Below are the elastic constant C12, elastic constant C11, minimum optical phonon frequency and mean nearest-neighbour distance of 19 crystals of space group P3m1. They were calculated, not measured. The method was PET-OMat-S, and the program was UPET.

| crystal | C12 (GPa) | C11 (GPa) | min. optical phonon at Γ (cm⁻¹) | mean nearest-neighbour distance (Å) |
|---|---|---|---|---|
| Si5Pb3C4 | 44 | 117.4 | 18.50 | 2.0682 |
| GaIn2AsN2 | 64 | 127.9 | 28.64 | 2.2308 |
| Co3IrRu3 | 155 | 448.0 | 29.77 | 2.5502 |
| SiSn2 | 26 | 82.0 | 34.05 | 2.6661 |
| Co6Ni5Cu | 118 | 305.0 | 35.75 | 2.4626 |
| Al3CoPt4 | 131 | 213.4 | 37.24 | 2.5526 |
| CuAgAu3Sn3 | 71 | 83.2 | 41.06 | 2.7297 |
| Ti2TaCo8Mo | 118 | 335.5 | 41.90 | 2.4594 |
| ZrGeSnC | 57 | 120.9 | 47.86 | 2.2955 |
| Al5InP6 | 53 | 137.5 | 47.89 | 2.3988 |
| SiGe2 | 35 | 140.5 | 63.13 | 2.4345 |
| In2CS | 46 | 123.8 | 68.86 | 2.3012 |
| Co2IN | 60 | 119.8 | 95.07 | 2.0058 |
| Hf2TiCN2 | 129 | 448.5 | 96.47 | 2.2144 |
| VCrMo4N6 | 154 | 493.8 | 97.73 | 2.1275 |
| YScInN3 | 99 | 316.1 | 99.09 | 2.3327 |
| VMnSbAs | 39 | 85.8 | 145.90 | 2.5760 |
| HfCrC | 75 | 308.3 | 159.75 | 2.0983 |
| B3AsPN | 144 | 256.0 | 163.06 | 1.8114 |

The elastic constant C11 and the elastic constant C12 tend to rise together. This holds for most, though not necessarily all, entries. SiGe2 and CuAgAu3Sn3 go against this tendency. SiGe2 has the higher elastic constant C11, 140.5 GPa against 83.2 GPa. Yet its elastic constant C12 is lower, 35 GPa against 71 GPa. Sorted by elastic constant C11, the table starts with SiSn2 at 82.0 GPa. It ends with VCrMo4N6 at 493.8 GPa.